Crystals that contain zinc: entropy at 298 K, Poisson's ratio and mean nearest-neighbour distance

Here are calculated values for 10 crystals that contain zinc, covering entropy at 298 K, Poisson's ratio and mean nearest-neighbour distance, obtained with PBEsol using VASP.

| crystal | structure | entropy at 298 K (J/(K·mol of atoms)) | Poisson's ratio | mean nearest-neighbour distance (Å) |
|---|---|---|---|---|
| MgZnO2 | R3m | 18.4 | 0.355 | 1.969 |
| Zn2SO | P-4m2 | 26.5 | 0.348 | 2.092 |
| MgZnO2 | I4_1/amd | 18.8 | 0.270 | 2.101 |
| MgZn2S3 | P3m1 | 28.5 | 0.332 | 2.337 |
| ZnGaInSe4 | I-4 | 38.1 | 0.266 | 2.458 |
| MgZnSe2 | Cm | 35.3 | 0.344 | 2.476 |
| Zn2CdSe3 | I-4m2 | 38.6 | 0.332 | 2.481 |
| ZnCdSe2 | P3m1 | 40.3 | 0.344 | 2.493 |
| ZnCd2Te2S | I-4m2 | 41.8 | 0.341 | 2.595 |
| CaZn5 | P6/mmm | 37.7 | 0.236 | 2.657 |

The entropy at 298 K is highest for ZnCd2Te2S, at 41.8 J/(K·mol of atoms), and lowest for MgZnO2 (R3m), at 18.4 J/(K·mol of atoms). There is a general tendency for the mean nearest-neighbour distance to be larger where the entropy at 298 K is higher, with some exceptions. The trend breaks for Zn2CdSe3 relative to CaZn5, where a higher entropy at 298 K (38.6 J/(K·mol of atoms) rather than 37.7 J/(K·mol of atoms)) comes with a mean nearest-neighbour distance that is smaller, namely 2.481 Å rather than 2.657 Å. The mean entropy at 298 K is 21.2 J/(K·mol of atoms) over the 3 crystals that contain oxygen and 37.2 J/(K·mol of atoms) over the others.